Each row is one of 14 sheets that contain selenium. The columns give the ionisation energy, electron affinity and minimum direct gap. These are calculated values (r2SCAN, GPAW). Structure relaxation was a separate step. It used another method, r2SCAN+D3(BJ).

| crystal | form | ionisation energy (eV) | electron affinity (eV) | minimum direct gap (eV) |
|---|---|---|---|---|
| MoTeSe | 2 layers | 5.7 | 4.42 | 1.32 |
| GaSe | 2 layers | 5.7 | 3.63 | 2.12 |
| SnSe2 | single layer | 6.3 | 5.21 | 1.46 |
| HfSe2 | 4 layers | 5.9 | 5.02 | 1.75 |
| NbSeSBr2 | single layer | 5.8 | 4.34 | 1.50 |
| Pt2SnSe4S2 | single layer | 6.3 | 4.34 | 1.99 |
| InSe | single layer | 6.2 | 4.21 | 2.09 |
| BiSbTe2Se | single layer | 5.3 | 4.35 | 1.18 |
| Hf2TeSeS2 | 2 layers | 5.2 | 4.90 | 0.38 |
| WSeS | 4 layers | 4.7 | 3.58 | 1.79 |
| AlSe | 2 layers | 5.8 | 3.83 | 2.87 |
| Bi2Se3 | 3 layers | 5.8 | 5.04 | 0.72 |
| Sn4TeSe4S3 | single layer | 6.3 | 5.25 | 1.05 |
| Sn2Se3S | 2 layers | 6.3 | 5.20 | 1.20 |

- As a rule, a larger electron affinity comes with a smaller minimum direct gap. There may be exceptions.
- Compare SnSe2 (electron affinity 5.21 eV, minimum direct gap 1.46 eV) with Hf2TeSeS2 (electron affinity 4.90 eV, minimum direct gap 0.38 eV). SnSe2 has the larger electron affinity, yet the larger minimum direct gap.
- The mean minimum direct gap is 0.98 eV for the 4 crystals that contain tellurium. It is 1.75 eV for the remaining crystals.